# Crystals that contain aluminium and their calculated elastic constant C11 and Young's modulus

All elastic constant C11 and Young's modulus values for the 8 crystals that contain aluminium below were calculated in LAMMPS at the EAM level.

```
crystal             C11 (GPa)  Young's modulus (GPa)
AlCo (CsCl type)        261.7                    261
AlNi (R-3m)             255.8                    161
AlPd3 (Cu3Au type)      188.6                    119
AlAuPd6 (P4/mmm)        199.1                    116
AlCuAg (P3m1)           180.6                    101
AlCoCu2 (R3m)           135.9                     78
Ti7Al4Cu3 (P4mm)        123.3                     73
Al3Cu4 (R-3m)           118.9                     69
```

There is a general tendency for the Young's modulus to be higher in crystals whose elastic constant C11 is higher. The tendency does not hold for every pair. AlAuPd6 has the higher elastic constant C11 (199.1 GPa against 188.6 GPa for AlPd3), yet its Young's modulus of 116 GPa is lower than that of AlPd3, at 119 GPa.

Of all the crystals in the table, AlCo shows the highest elastic constant C11 (261.7 GPa) and Al3Cu4 the lowest (118.9 GPa). Among the 4 crystals that contain copper, the elastic constant C11 averages 139.7 GPa, whereas the others give a mean of 226.3 GPa.